Calculated band gap, refractive index and mean nearest-neighbour distance for crystals that contain lithium

The values in this table are band gap, refractive index and mean nearest-neighbour distance for 13 crystals that contain lithium, calculated in the unnamed code at the PBEsol level. The mean atomic mass is listed for reference. It is fixed by the formula rather than computed.

\begin{tabular}{lrrrrr}
\hline
crystal & structure & mean atomic mass (u) & band gap (eV) & long-wavelength refractive index & mean nearest-neighbour distance (Å) \\
\hline
Li2YSbSe4 & P2/m & 67.6 & 1.03 & 3.17 & 2.7992 \\
LiInSe2 & I-42d & 69.9 & 1.60 & 2.46 & 2.5437 \\
Li2CdSnS4 & Pmn2\_1 & 46.7 & 1.92 & 2.27 & 2.4131 \\
LiInS2 & Pna2\_1 & 46.5 & 2.22 & 2.26 & 2.4291 \\
CaLiMg3B3N6 & R-3m & 16.9 & 2.20 & 2.18 & 1.6809 \\
Li2S & antifluorite & 15.3 & 3.20 & 1.99 & 2.4487 \\
Li5NCl2 & R-3m & 15.0 & 1.98 & 1.93 & 2.1776 \\
Li3VO4 & Pmn2\_1 & 17.0 & 4.05 & 1.80 & 1.8020 \\
Li3TaO4 & Pmn2\_1 & 33.2 & 5.24 & 1.78 & 1.8932 \\
NaLi2C3 & Imm2 & 12.2 & 3.27 & 1.72 & 1.7808 \\
NaLiC2 & Imm2 & 13.5 & 3.33 & 1.70 & 1.8192 \\
NaLiH4N2 & Fdd2 & 7.7 & 2.17 & 1.67 & 1.3355 \\
Cs2LiGaF6 & P-3m1 & 45.6 & 6.42 & 1.51 & 2.1614 \\
\hline
\end{tabular}

Crystals with a larger band gap tend to have a lower refractive index, though this is a tendency rather than a strict rule. The trend does not hold everywhere. Li3VO4 has a larger band gap than NaLiH4N2 (4.05 eV vs. 2.17 eV), and still its refractive index (1.80) is higher than that of NaLiH4N2 (1.67). If you take only the 3 crystals that contain sodium, their mean refractive index is 1.70. For the others it is 2.13.